Listed here are 12 crystals of space group Pmm2 that contain nitrogen together with their density, formation energy and volume per atom. The values come from rev-vdW-DF2 calculations run in VASP 6.6.1. The column for mean atomic mass needs no calculation, since the formula determines it.

```
crystal    density (g/cm³)  formation energy (eV/atom)  mean atomic mass (u)  volume per atom (Å³)
Sc3B5N8              3.150                       -0.85                    19                  9.92
B2PN                 2.222                       -0.28                    17                 12.44
AlB3P2N2             2.377                       -0.27                    19                 13.05
Al2B2SbN3            3.768                       -0.02                    30                 13.19
B2AsN                3.384                        0.06                    28                 13.56
GaB3P2N2             2.866                       -0.08                    24                 13.91
Sc2GaBN4             3.361                       -0.49                    28                 13.98
Ga2B2AsN3            4.092                        0.01                    35                 14.10
GaBSb2N4             5.460                        0.42                    48                 14.45
InB3As2N2            4.637                        0.36                    41                 14.55
GaIn2BN4             5.003                        0.24                    46                 15.19
GaBSbN               5.267                        0.17                    54                 17.05
```

The formation energy ranges from -0.85 eV/atom for Sc3B5N8 to 0.42 eV/atom for GaBSb2N4. Crystals with a higher formation energy tend to have a higher density as well. For B2PN and Sc3B5N8, the relation is reversed. The formation energy of B2PN is higher (-0.28 eV/atom against -0.85 eV/atom), but its density is lower (2.222 g/cm³ against 3.150 g/cm³). The mean formation energy is 0.19 eV/atom among the 3 crystals that contain antimony and -0.14 eV/atom among those that do not.

Some of these crystals exist only on paper, and calculations of this kind do not show which of them can be made.